Shown below are 12 single layers with their minimum direct gap, electron affinity and ionisation energy. All values were calculated with PBE+D3 using PySCF. Before these calculations, the structures were relaxed with a different method, PBE+D3(BJ).

| crystal | minimum direct gap (eV) | electron affinity (eV) | ionisation energy (eV) |
|---|---|---|---|
| Sb2Te3 | 0.9 | 3.3 | 4.037 |
| AgI | 2.1 | 3.5 | 5.609 |
| GaS | 2.6 | 3.7 | 6.204 |
| InTe | 1.7 | 3.8 | 5.466 |
| AsP | 0.8 | 3.8 | 4.518 |
| SnPb3I8 | 2.4 | 3.8 | 6.050 |
| BiBr3 | 3.2 | 4.3 | 7.319 |
| Bi2Te3 | 1.3 | 4.3 | 5.345 |
| InSe | 1.7 | 4.4 | 5.977 |
| BiSbTeSe2 | 1.2 | 4.6 | 5.539 |
| InS | 1.9 | 4.7 | 6.526 |
| SnSe2 | 1.1 | 5.4 | 6.123 |

On the whole, the ionisation energy and the minimum direct gap rise together: where the ionisation energy is higher, the minimum direct gap is mostly larger too. One counterexample is SnSe2, whose ionisation energy of 6.123 eV is higher than that of InTe (5.466 eV), although its minimum direct gap, 1.1 eV, is smaller than the 1.7 eV of InTe. The minimum direct gap ranges from 0.8 eV for AsP to 3.2 eV for BiBr3. SnPb3I8 and SnSe2 have nearly the same ionisation energy (6.050 eV and 6.123 eV) but clearly different values of the minimum direct gap: 2.4 eV and 1.1 eV. Taking the 4 crystals that contain tellurium as a group, their mean minimum direct gap is 1.3 eV. The remaining crystals average 2.0 eV.